# Calculated density and band gap of crystals of three elements

This page collects calculated density and band gap for 10 crystals of three elements. The calculations used TPSS as implemented in VASP.

\begin{tabular}{lrrr}
\hline
crystal & structure & density (g/cm³) & band gap (eV) \\
\hline
ScGa3O6 & Cm & 5.1 & 2.8 \\
RbNbO3 & P4mm & 4.4 & 1.6 \\
Mg2TeS & P4/mmm & 3.9 & 1.2 \\
WMoO6 & P4/n & 5.5 & 0.5 \\
AlGaRu2 & Heusler & 9.2 & 0.0 \\
MgZnSn & half-Heusler & 5.3 & 0.0 \\
CaPbBi2 & P4/mmm & 9.0 & 0.0 \\
HfTaGe2 & P4/mmm & 11.3 & 0.0 \\
Zr2HfN3 & P-3m1 & 9.3 & 0.0 \\
In2PN & P-4m2 & 5.5 & 0.0 \\
\hline
\end{tabular}

The density is highest for HfTaGe2 and lowest for Mg2TeS, with values of 11.3 g/cm³ and 3.9 g/cm³. There is a general tendency for the density to be lower in crystals where the band gap is larger. Compare ScGa3O6 and Mg2TeS: the band gap of ScGa3O6 is larger (2.8 eV against 1.2 eV), while its density of 5.1 g/cm³ is higher than the 3.9 g/cm³ of Mg2TeS. Averaged over the 3 crystals that contain oxygen, the density is 5.0 g/cm³. For the rest it is 7.6 g/cm³.